### Results for crystals of space group Cmcm that contain oxygen: formation energy, static permittivity and minimum optical phonon frequency

Below are the formation energy, static permittivity and minimum optical phonon frequency of 8 crystals of space group Cmcm that contain oxygen, all calculated with PBEsol using VASP.

| crystal | formation energy (eV/atom) | static relative permittivity | min. optical phonon at Γ (cm⁻¹) |
|---|---|---|---|
| BaSO4 | -2.36 | 7.04 | 30.5 |
| LiTaO3 | -2.60 | 8.43 | 66.2 |
| VAlO4 | -2.69 | 9.35 | 180.2 |
| Li2TeO4 | -1.47 | 11.45 | 37.4 |
| MgSiO3 | -2.74 | 13.93 | 208.8 |
| ScVO4 | -2.96 | 14.45 | 131.2 |
| Al2O3 | -2.88 | 93.59 | 65.3 |
| NaTaO3 | -2.73 | 174.44 | -56.5 |

In this set, NaTaO3 has the highest static permittivity and BaSO4 the lowest static permittivity, with values of 174.44 and 7.04. Crystals with a higher static permittivity mostly have a lower formation energy.

Against this trend, Li2TeO4 has a formation energy of -1.47 eV/atom, which is higher than the -2.60 eV/atom of LiTaO3, although its static permittivity of 11.45 is higher than the 8.43 of LiTaO3. Another exception concerns NaTaO3 and ScVO4: NaTaO3 has the higher static permittivity (174.44 against 14.45), yet its formation energy of -2.73 eV/atom is higher than the -2.96 eV/atom of ScVO4.

In the phonon table, I list imaginary frequencies as negative numbers. A negative entry therefore means that the structure is not stable in this form.